### Computed maximum shift of a host atom, defect formation energy and outward shift of the neighbours of palladium vacancies

The table holds calculated maximum shift of a host atom, defect formation energy and outward shift of the neighbours. It covers 9 palladium vacancies. The method is PBEsol, and the program is Quantum ESPRESSO.

\begin{tabular}{lrrrrr}
\hline
crystal & crystal structure & defect & max. shift of a host atom (Å) & defect formation energy (eV) & mean outward shift of neighbours (Å) \\
\hline
K2PdCl4 & P4/mmm & Pd vacancy, +0.75\% biaxial strain in the (001) plane, cell of 27 atoms & 0.19 & 3.529 & 0.18 \\
KPd2O3 & R-3m & Pd vacancy (6-fold site), cell of 23 atoms & 0.46 & 2.522 & 0.14 \\
Pd2Si & I4/mmm & Pd vacancy, +1.5\% biaxial strain in the (001) plane, cell of 23 atoms & 0.05 & 1.120 & -0.03 \\
ZrPd3 & Cu3Au type & Pd vacancy, cell of 31 atoms & 0.06 & 2.462 & -0.03 \\
MgPd3 & Cu3Au type & Pd vacancy, cell of 31 atoms & 0.06 & 1.516 & -0.04 \\
Fe2PdPt & I4/mmm & Pd vacancy, cell of 31 atoms & 0.05 & 2.254 & -0.04 \\
CaPd2P2 & I4/mmm & Pd vacancy, cell of 24 atoms & 0.06 & 1.013 & -0.04 \\
PdPt & R-3m & Pd vacancy, cell of 31 atoms & 0.06 & 1.119 & -0.06 \\
LiGaPd2 & Heusler & Pd vacancy, cell of 31 atoms & 0.18 & 1.475 & -0.11 \\
\hline
\end{tabular}

The defect formation energy ranges from 1.013 eV for the Pd vacancy in CaPd2P2 to 3.529 eV for the Pd vacancy in K2PdCl4. Crystals with a higher defect formation energy mostly have a larger outward shift of the neighbours as well. The Pd vacancy in LiGaPd2 and the Pd vacancy in CaPd2P2 run against this tendency. The defect formation energy of the Pd vacancy in LiGaPd2 is higher, at 1.475 eV against 1.013 eV. Yet its outward shift of the neighbours is smaller, at -0.11 Å against -0.04 Å. The Pd vacancy in Fe2PdPt and the Pd vacancy in Pd2Si are a further exception. The Pd vacancy in Fe2PdPt has the higher defect formation energy, at 2.254 eV against 1.120 eV. Its outward shift of the neighbours is still smaller, at -0.04 Å against -0.03 Å. Defect energies use the pure elements as the reference for exchanged atoms. Every defect is neutral.